Using SIESTA 5.4.2 with WC, the band gap, formation energy and density were calculated for 14 crystals of space group Cm that contain arsenic. The table below shows what came out.

```
crystal        band gap (eV)  formation energy (eV/atom)  density (g/cm³)
AlGa7Sb3As5            0.000                      -0.235            5.124
In6SbAs5               0.000                      -0.158            5.544
Al2Ga3InAs5N           0.000                      -0.283            4.888
Mg4In8Sb3As            0.000                      -0.092            5.925
Ga6Sb5As               0.000                      -0.138            5.432
Al4In2Sb3As3           0.313                      -0.230            4.587
GaIn5Sb4AsP            0.000                      -0.097            5.468
AlGa7As5N3             0.000                      -0.258            5.273
Ga6SbAs5               0.000                      -0.265            5.265
Ta4Nb2AsPC4            0.000                      -0.226           10.517
Al2Ga3InAs2N4          0.000                      -0.503            5.366
Al2Ga3InAs5P           0.592                      -0.356            4.585
Al2Ga3InAs4N2          0.000                      -0.368            5.101
Al6SbAs5               1.042                      -0.396            3.773
```

Among these crystals, the density is highest for Ta4Nb2AsPC4, where it reaches 10.517 g/cm³. It is lowest for Al6SbAs5, at 3.773 g/cm³. There is a tendency in the table: where the density is higher, the band gap is usually smaller. It is a tendency, not a strict law, so some crystals may not follow it. Consider the series Al6SbAs5 3.773 g/cm³, Ga6SbAs5 5.265 g/cm³, In6SbAs5 5.544 g/cm³. Only one element changes here, each time to the next one down the same group, and the density goes up at each step. It helps to compare groups. Among the 3 crystals that contain phosphorus, the density averages 6.857 g/cm³, whereas the remaining crystals average 5.116 g/cm³.

As a rule, band gaps from WC come out smaller than the measured values.